Density and volume per atom of crystals of three elements, calculated

The table gives density and volume per atom of 9 crystals of three elements. These are calculated values, obtained with PBEsol in ABINIT. Mean atomic mass comes from the chemical formula, not from the calculations.

```
crystal          mean atomic mass (u)  density (g/cm³)  volume per atom (Å³)
Pb2SeS (R-3m)                  131.36            8.063                27.052
La3InO (Pm-3m)                 109.51            7.231                25.149
TaVN2 (Imm2)                    64.98           11.274                 9.570
NbRuN2 (P-3m1)                  55.50            8.909                10.345
KAgCl2 (Cm)                     54.47            2.841                31.837
HfTiO4 (Cmmm)                   48.39            7.105                11.310
LuZr2B6 (R-3m)                  46.92            7.568                10.294
YSc2N3 (I4/mmm)                 36.81            4.970                12.297
Si2CO6 (C222)                   18.24            2.617                11.577
```

TaVN2 has the highest density in the table, at 11.274 g/cm³. Si2CO6 has the lowest, at 2.617 g/cm³. The trend is positive. Crystals whose density is higher usually show a higher mean atomic mass. An exception: TaVN2 has a higher density than Pb2SeS (11.274 g/cm³, 8.063 g/cm³), but a lower mean atomic mass (64.98 u, 131.36 u). Pb2SeS is less dense than TaVN2 although its atoms are heavier. The reason is volume: 27.052 Å³ per atom for Pb2SeS, against 9.570 Å³ for TaVN2. Density is mean atomic mass over volume per atom. A similar density does not mean a similar mean atomic mass. La3InO and HfTiO4 show 7.231 g/cm³ and 7.105 g/cm³, but 109.51 u and 48.39 u.